Here are mean nearest-neighbour distance and effective electron mass for 11 crystals of space group C2/m. All values come from PBE calculations run in VASP.

```json
[
  {"crystal": "Mg2Zn3O5", "mean nearest-neighbour distance (Å)": 2.1274, "electron mass (mₑ)": 0.240},
  {"crystal": "HfGe3O8", "mean nearest-neighbour distance (Å)": 1.9334, "electron mass (mₑ)": 0.273},
  {"crystal": "YSc2Al3N6", "mean nearest-neighbour distance (Å)": 2.0698, "electron mass (mₑ)": 0.287},
  {"crystal": "Lu4ZrSe4O4", "mean nearest-neighbour distance (Å)": 2.3546, "electron mass (mₑ)": 0.301},
  {"crystal": "ZrHfGe2O8", "mean nearest-neighbour distance (Å)": 1.9612, "electron mass (mₑ)": 0.341},
  {"crystal": "LaNbSn2O6", "mean nearest-neighbour distance (Å)": 2.0987, "electron mass (mₑ)": 0.408},
  {"crystal": "Ca10ZnCdO12", "mean nearest-neighbour distance (Å)": 2.3616, "electron mass (mₑ)": 0.424},
  {"crystal": "Ba2LaNbS6", "mean nearest-neighbour distance (Å)": 2.6443, "electron mass (mₑ)": 0.493},
  {"crystal": "Sc2Al2InN5", "mean nearest-neighbour distance (Å)": 2.1349, "electron mass (mₑ)": 0.541},
  {"crystal": "ScTaO4", "mean nearest-neighbour distance (Å)": 1.9501, "electron mass (mₑ)": 0.958},
  {"crystal": "LiHf2BiO6", "mean nearest-neighbour distance (Å)": 2.0321, "electron mass (mₑ)": 1.570}
]
```

The mean nearest-neighbour distance of Ba2LaNbS6 is largest in the table at 2.6443 Å, while that of HfGe3O8 is smallest at 1.9334 Å. Mean nearest-neighbour distance and effective electron mass look unrelated in this set, at least as far as we can tell from the table. A close match in mean nearest-neighbour distance doesn't mean a close effective electron mass. Compare HfGe3O8 (1.9334 Å, 0.273 mₑ) with ScTaO4 (1.9501 Å, 0.958 mₑ).